Calculated distance to the site's neighbours and maximum gap near the Fermi level for point defects in crystals that contain oxygen

Using CP2K 2026.2 and PBE+D3(BJ), the distance to the site's neighbours and maximum gap near the Fermi level were calculated for 13 point defects in crystals that contain oxygen, as listed in the table below.

\begin{tabular}{lrrrr}
\hline
crystal & crystal structure & defect & mean distance to neighbours (Å) & max. gap near the Fermi level (eV) \\
\hline
In2Si2O7 & C2/m & 14.3\% N & 1.68 & 0.875 \\
PbO & – & 6.25\% Al, sheet & 1.79 & 2.474 \\
CaLi2GeSO3 & Cm & Ga-doped, cell of 32 atoms & 1.87 & 3.466 \\
Al2O3 & R-3c & Ga-doped, cell of 40 atoms & 2.00 & 5.571 \\
SnSiO4 & Cmmm & 12.5\% Ga & 2.00 & 1.715 \\
K3BiO3 & P2\_13 & Cd-doped, cell of 28 atoms & 2.11 & 2.430 \\
MgO & rock salt & 12.5\% F & 2.22 & 3.472 \\
SiGeN2O & Cm & S-doped, cell of 30 atoms & 2.27 & 2.267 \\
Na2CaOF2 & P4/mmm & La-doped, +1\% biaxial strain in the (001) plane, cell of 24 atoms & 2.37 & 1.919 \\
Mg2SO & P4/mmm & Cl-doped, +0.5\% biaxial strain in the (001) plane, cell of 32 atoms & 2.47 & 2.814 \\
K3GaO3 & C2/m & Sr-doped, cell of 28 atoms & 2.65 & 2.438 \\
BaO2 & I4/mmm & Sr-doped, cell of 24 atoms & 2.70 & 2.346 \\
Ca4Bi2O & I4/mmm & 10\% Te & 3.35 & 0.863 \\
\hline
\end{tabular}

No clear link between the distance to the site's neighbours and the maximum gap near the Fermi level shows up in these results. For the 3 crystals that contain silicon, the mean maximum gap near the Fermi level is 1.619 eV, while the other crystals average 2.779 eV. The largest maximum gap near the Fermi level belongs to Ga-doped Al2O3, and the smallest to Ca4Bi2O with 10% Te.